For 12 point defects in crystals that contain gallium, the maximum shift of a host atom and defect formation energy were calculated with MACE-MPA-0 using MACE, and the results are collected below.

| crystal | crystal structure | defect | max. shift of a host atom (Å) | defect formation energy (eV) |
|---|---|---|---|---|
| Ga2Ag9Sn | P-3m1 | O interstitial, cell of 37 atoms | 0.51 | -0.9 |
| InGaZnO4 | R3m | Ga vacancy, cell of 27 atoms | 0.47 | 8.1 |
| AlGa4As4P | R3m | As vacancy (site 1 of 4), cell of 29 atoms | 0.47 | 3.1 |
| Al3GaO6 | Cm | O vacancy (site 5 of 6), cell of 29 atoms | 0.44 | 6.1 |
| Ga2SbAs | P-4m2 | Ga vacancy, cell of 31 atoms | 0.40 | 1.4 |
| GaBO3 | R-3c | O vacancy, cell of 39 atoms | 0.35 | 6.2 |
| GaInPt | half-Heusler | Pt vacancy, cell of 23 atoms | 0.29 | 1.8 |
| YGa3Pt | I-4m2 | O interstitial, cell of 26 atoms | 0.25 | -2.7 |
| AlGaB2P4 | P3m1 | B-on-P antisite (site 2 of 4), cell of 32 atoms | 0.22 | 1.3 |
| MnGa4 | Im-3m | C interstitial, cell of 31 atoms | 0.22 | 2.5 |
| Al2Ga4As3P3 | P3m1 | P-on-Al antisite (next to 4 P), cell of 36 atoms | 0.14 | 2.5 |
| Ga2AsP | R3m | P-on-Ga antisite (next to 1 As and 3 P), cell of 28 atoms | 0.10 | 2.1 |

The O interstitial in Ga2Ag9Sn has the largest maximum shift of a host atom in the table, at 0.51 Å, and the P-on-Ga antisite in Ga2AsP the smallest, at 0.10 Å. Knowing the defect formation energy of a crystal in this table tells you little about its maximum shift of a host atom. Each defect is neutral, and its energy is taken relative to the pure elements, with which atoms are exchanged.